Calculations with PBE in CP2K provided the density of states near the Fermi level and maximum atomic spin moment of the 9 single layers collected in the following table. The calculations rest on crystal structures obtained beforehand by relaxation with PBEsol.

```
crystal     DOS within 0.2 eV of the Fermi level (states/eV per atom)  max. spin moment of an atom (μB)
NiPd5Br2                                                        2.253                               0.0
IrRuCl6                                                         0.848                               0.7
VBiSb2Br2                                                       0.750                               1.9
Fe2PCl                                                          0.640                               2.3
HfVTe2Se2                                                       0.458                               1.8
ReW2MoSeS7                                                      0.415                               0.5
Fe2SbCl                                                         0.403                               2.5
Sr2CoI2O2                                                       0.318                               2.3
Sr2FeI2O2                                                       0.252                               3.4
```

The density of states near the Fermi level and the maximum atomic spin moment vary largely in opposite directions: a higher density of states near the Fermi level usually coincides with a smaller maximum atomic spin moment. One deviation concerns VBiSb2Br2 and ReW2MoSeS7. The density of states near the Fermi level is higher for VBiSb2Br2, at 0.750 states/eV per atom against 0.415 states/eV per atom, but the maximum atomic spin moment of VBiSb2Br2, 1.9 μB, is larger than that of ReW2MoSeS7, 0.5 μB. The values of the density of states near the Fermi level span the interval between 0.252 states/eV per atom, found for Sr2FeI2O2, and 2.253 states/eV per atom, found for NiPd5Br2.